Minimum direct gap, ionisation energy and electron affinity for a set of single layers that contain sulfur

The data set covers 6 single layers that contain sulfur. For each of them it gives the minimum direct gap, ionisation energy and electron affinity, calculated with PBE using GPAW. All structures were first relaxed with r2SCAN, and these relaxed structures were used here.

```
crystal,minimum direct gap (eV),ionisation energy (eV),electron affinity (eV)
ZrSn3S8,1.2,6.552,5.838
Al6Se5S,2.0,5.819,3.862
TiSn3S8,1.0,6.419,5.916
VReS4,1.3,5.631,4.540
Al4Se3S,2.1,5.847,3.893
HfSn3S8,1.3,6.566,5.777
```

The largest minimum direct gap in the table belongs to Al4Se3S, at 2.1 eV, and the smallest to TiSn3S8, at 1.0 eV. A larger minimum direct gap usually comes with a smaller electron affinity in this table, with some exceptions. Not every pair follows this. Al4Se3S has a larger minimum direct gap than Al6Se5S, 2.1 eV against 2.0 eV, yet its electron affinity is larger: 3.893 eV against 3.862 eV. For the crystals that contain tin, 3 in number, the mean minimum direct gap is 1.2 eV. The rest come to 1.8 eV.